# The surface energy and mean nearest-neighbour distance of films that contain silicon

This table collects calculated surface energy and mean nearest-neighbour distance for 8 films that contain silicon. The calculations were carried out in VASP 6.6.1 with PBE.

| crystal | crystal structure | film | surface energy (J/m²) | mean nearest-neighbour distance (Å) |
|---|---|---|---|---|
| Ta2NbSi6(001) | C222 | 19.8 Å | 2.40 | 2.5903 |
| W3Si5Ge(010) | Fmm2 | 20.7 Å | 2.31 | 2.5744 |
| CoNi2Si6(10-10) | P-3m1 | 6.6 Å | 1.55 | 2.3012 |
| NiPdSi2(100) | Pmn2_1 | 11.9 Å | 1.47 | 2.3237 |
| Pd5PtSi3(010) | Amm2 | 22.4 Å | 1.38 | 2.4480 |
| TiIrSi2(100) | Pmn2_1 | 7.9 Å | 1.29 | 2.4500 |
| CoPdSiGe(110) | P4mm | 7.0 Å | 0.83 | 2.3627 |
| SiPb(10-10) | wurtzite | 3.8 Å | 0.44 | 2.6841 |

The mean nearest-neighbour distance ranges from 2.3012 Å for CoNi2Si6(10-10) up to 2.6841 Å for SiPb(10-10). No clear trend links the surface energy to the mean nearest-neighbour distance in this set of results.